Crystals that contain tellurium: density of states near the Fermi level, density and volume per atom

VASP was used with PBEsol to calculate density of states near the Fermi level, density and volume per atom. The calculations cover 18 crystals that contain tellurium. The table below gives the results. Mean atomic masses are taken from the chemical formulas. They are not outputs of the calculations.

| crystal | DOS within 0.2 eV of the Fermi level (states/eV per atom) | mean atomic mass (u) | density (g/cm³) | volume per atom (Å³) |
|---|---|---|---|---|
| NiCuTe2 (R-3m) | 0.6 | 94.36 | 8.36 | 18.753 |
| Cu2GeTe2S (P3m1) | 0.6 | 81.16 | 7.02 | 19.212 |
| Cr3PtTe3Se (P3m1) | 0.6 | 101.60 | 8.40 | 20.093 |
| Cd2Ge2TeS3 (Pmmm) | 0.1 | 74.23 | 5.78 | 21.309 |
| VCr2Te4 (C2/m) | 0.6 | 95.05 | 7.07 | 22.338 |
| MnCr2Te4 (C2/m) | 0.5 | 95.62 | 7.04 | 22.545 |
| TiSnTe (P3m1) | 0.6 | 98.06 | 7.13 | 22.840 |
| Al4Te3 (R-3m) | 0.4 | 70.10 | 4.90 | 23.770 |
| CdHgTeS (P4/mmm) | 0.3 | 118.16 | 8.22 | 23.872 |
| Mg2AsTe2 (P6_3/mmc) | 0.7 | 75.75 | 5.08 | 24.748 |
| Hg3SnTe2Se2 (Pmmm) | 0.3 | 141.70 | 9.11 | 25.821 |
| Cd2Pb2TeSe2S (P4/mmm) | 0.2 | 119.60 | 7.60 | 26.129 |
| NaAsTe2 (P4/mbm) | 0.7 | 88.28 | 5.53 | 26.517 |
| Sc2GeTe2Se2 (R-3m) | 0.8 | 82.24 | 4.94 | 27.627 |
| AlSnTe2 (P4/mmm) | 0.4 | 100.22 | 5.96 | 27.912 |
| ZrMoTe8 (P422) | 0.3 | 120.80 | 6.98 | 28.726 |
| Na3SbTe4 (Cmmm) | 0.3 | 87.64 | 4.88 | 29.805 |
| HgPbTe2 (P4/mmm) | 0.4 | 165.75 | 9.08 | 30.328 |

The density and the mean atomic mass mostly rise together. Where the density is higher, the mean atomic mass is usually higher too. The tendency does not hold for every pair. For NiCuTe2, the density is higher than for ZrMoTe8 (8.36 g/cm³ and 6.98 g/cm³), but the mean atomic mass is lower (94.36 u and 120.80 u). More room per atom explains why ZrMoTe8 is less dense than NiCuTe2. The volume per atom is 28.726 Å³ for ZrMoTe8 and 18.753 Å³ for NiCuTe2. This outweighs the heavier atoms of ZrMoTe8. Another exception is Cd2Ge2TeS3 compared with Na3SbTe4. Cd2Ge2TeS3 has the higher density, at 5.78 g/cm³ against 4.88 g/cm³. Its mean atomic mass is nonetheless lower, at 74.23 u against 87.64 u. Although the atoms of Na3SbTe4 are heavier than those of Cd2Ge2TeS3, Na3SbTe4 has the lower density. This follows from the larger room its atoms occupy, with a volume per atom of 29.805 Å³ against 21.309 Å³. Of the crystals in the table, 3 contain mercury. Their mean density is 8.80 g/cm³. For the rest the mean is 6.44 g/cm³. Compare Cu2GeTe2S with ZrMoTe8. Their density values, 7.02 g/cm³ and 6.98 g/cm³, are nearly the same. Their mean atomic mass values, 81.16 u and 120.80 u, are clearly different. For Hg3SnTe2Se2, the density is 9.11 g/cm³. No other crystal in the table reaches this value. At the other end, Na3SbTe4 has the lowest density, 4.88 g/cm³.